Calculations with PBE+D3(BJ) in GPAW gave the change in volume per atom and distance to the site's neighbours for 18 point defects in crystals that contain titanium, which are tabulated below.

```
crystal      crystal structure                                              defect  change in volume (%)  mean distance to neighbours (Å)
ZrTiSn2S8                 P3m1                                             12.5% P                  −1.1                           2.4878
TiPtSe4                  P-3m1                          Ta-doped, cell of 24 atoms                   1.0                           2.6028
Hf2TiSe3S3                P3m1                                             16.7% P                  −1.6                           2.6131
TiCl3                 P6_3/mcm                                              25% Zr                   3.2                           2.5006
TiSnSe4                  P-3m1                          Sb-doped, cell of 24 atoms                   2.6                           2.7397
ZrTiS4                   P-3m1    6.25% As, +1% biaxial strain in the (0001) plane                  −0.9                           2.5881
ZrTiCl6                  P-31m                                            16.7% Se                   2.9                           2.4869
TiNbSn2S8                 P3m1                                            12.5% As                  −0.7                           2.6322
TiWTe2S2                 P-6m2                                            12.5% Cl                  −0.3                           2.4215
HfTi4Se10                P-3m1                                            3.33% Sb                   0.1                           2.7884
TiS3                    P2_1/m  8.33% Cl, +0.75% biaxial strain in the (001) plane                  −0.5                           2.5331
TiSnSeS3                  P3m1                           V-doped, cell of 24 atoms                  −3.0                           2.4035
TiMoS4                   P-6m2                          Nb-doped, cell of 24 atoms                   0.4                           2.4318
HfTiS4                   P-3m1                          Bi-doped, cell of 24 atoms                   2.8                           2.9611
Ti2Sn2Te3S5                 Pm                                              20% Cl                   3.8                           2.7631
TiSnF8                    Cmmm                          Pb-doped, cell of 40 atoms                   4.2                           2.0813
TiBrN                     Pmmn                                               25% S                  −2.4                           2.4466
TiAsCl                    P3m1     11.1% S, −1% biaxial strain in the (0001) plane                  −0.6                           2.4097
```

Within this set of crystals, the change in volume per atom showed no clear dependence on the distance to the site's neighbours. The crystals TiCl3 with 25% Zr and TiS3 with 8.33% Cl had nearly the same distance to the site's neighbours (2.5006 Å and 2.5331 Å) but clearly different values of change in volume per atom (3.2 % and −0.5 %).

The distance to the site's neighbours ranged from 2.0813 Å for Pb-doped TiSnF8 to 2.9611 Å for Bi-doped HfTiS4. The mean distance to the site's neighbours was 2.7875 Å among the 3 crystals that contain hafnium and 2.5019 Å among the others.